Using CHGNet 0.3.0 calculations run in the chgnet package, the lattice parameter a and density were determined for 10 crystals with the hcp structure. The results are shown below.

```json
[
  {"crystal": "Gd", "a (Å)": 3.61, "density (g/cm³)": 7.897},
  {"crystal": "Y", "a (Å)": 3.60, "density (g/cm³)": 4.486},
  {"crystal": "Tl", "a (Å)": 3.56, "density (g/cm³)": 10.763},
  {"crystal": "Li", "a (Å)": 3.07, "density (g/cm³)": 0.559},
  {"crystal": "Pt", "a (Å)": 2.82, "density (g/cm³)": 20.609},
  {"crystal": "Ir", "a (Å)": 2.77, "density (g/cm³)": 21.910},
  {"crystal": "Zn", "a (Å)": 2.66, "density (g/cm³)": 7.067},
  {"crystal": "Cu", "a (Å)": 2.57, "density (g/cm³)": 8.935},
  {"crystal": "Cr", "a (Å)": 2.53, "density (g/cm³)": 7.240},
  {"crystal": "Fe", "a (Å)": 2.45, "density (g/cm³)": 9.108}
]
```

Neither a rising nor a falling tendency of the density with the lattice parameter a can be made out in these data.